The table lists minimum direct gap and volume per atom for 13 crystals that contain aluminium, calculated with r2SCAN+D3(BJ) in the unnamed plane-wave code.

| crystal | structure | minimum direct gap (eV) | volume per atom (Å³) |
|---|---|---|---|
| AlHO2 | Cmc2_1 | 6.3 | 7.89 |
| AlCuO2 | P6_3/mmc | 2.8 | 9.78 |
| AlB3N4 | Imm2 | 3.4 | 10.34 |
| LaYAl2O6 | I-42m | 4.2 | 10.41 |
| AlB2N3 | R32 | 1.8 | 10.55 |
| AlAgO2 | P3m1 | 2.4 | 10.56 |
| AlBPN | P-6m2 | 1.0 | 15.61 |
| AlGa2P3 | Imm2 | 2.3 | 20.10 |
| AlInCu2S4 | P-3m1 | 1.5 | 20.22 |
| AlGa2BAs4 | P3m1 | 0.2 | 20.25 |
| AlAs | wurtzite | 2.3 | 22.58 |
| Al2Cd2Se5 | P-3m1 | 1.1 | 24.26 |
| Al2SbP | R3m | 0.9 | 24.40 |

The table shows minimum direct gap falling as volume per atom rises. Crystals with a larger volume per atom mostly have a smaller minimum direct gap. AlAs and AlBPN break the pattern. Volume per atom: 22.58 Å³ for AlAs, 15.61 Å³ for AlBPN. Minimum direct gap: 2.3 eV for AlAs, 1.0 eV for AlBPN, so the minimum direct gap of AlAs is larger. For the 4 crystals that contain oxygen, the mean volume per atom comes to 9.66 Å³. The other crystals give 18.70 Å³. Volume per atom is largest for Al2SbP, at 24.40 Å³, and smallest for AlHO2, at 7.89 Å³.